The ionisation energy, electron affinity, mean nearest-neighbour distance and minimum direct gap of films with (10-10) faces

The table lists the ionisation energy, electron affinity, mean nearest-neighbour distance and minimum direct gap of 8 films with (10-10) faces, all calculated with HSE06 in the unnamed plane-wave code.

```
crystal            crystal structure    film  ionisation energy (eV)  electron affinity (eV)  mean nearest-neighbour distance (Å)  minimum direct gap (eV)
ZrGe2O6(10-10)                 P-31m  12.7 Å                     8.2                   3.618                                1.856                      4.7
AlCuO2(10-10)               P6_3/mmc  12.3 Å                     5.5                   2.623                                1.856                      3.6
SrNiO3(10-10)                 P6_3mc  13.9 Å                     5.4                   2.296                                1.989                      3.3
K2Ge2Pb2O7(10-10)                P-3  15.0 Å                     5.6                   1.801                                1.963                      3.8
In2S3(10-10)                    R-3c   5.7 Å                     7.2                   4.257                                2.420                      3.0
AlAgO2(10-10)               P6_3/mmc  12.5 Å                     5.9                   3.388                                1.940                      3.4
CsIBr2(10-10)                   R-3m  11.1 Å                     6.6                   3.584                                2.952                      3.0
Mg3N2(10-10)                P6_3/mmc  12.0 Å                     3.9                   2.650                                2.044                      1.3
```

Of all entries, ZrGe2O6(10-10) shows the largest minimum direct gap (4.7 eV), while Mg3N2(10-10) shows the smallest (1.3 eV). On the whole, the minimum direct gap falls as the mean nearest-neighbour distance rises: where the mean nearest-neighbour distance is larger, the minimum direct gap is mostly smaller.

Compare CsIBr2(10-10) with Mg3N2(10-10): the mean nearest-neighbour distance of CsIBr2(10-10), 2.952 Å, exceeds that of Mg3N2(10-10), 2.044 Å, yet the minimum direct gap of CsIBr2(10-10), 3.0 eV, is larger than the 1.3 eV of Mg3N2(10-10). Averaged over the 5 crystals that contain oxygen, the minimum direct gap comes to 3.8 eV, compared with 2.4 eV for the rest.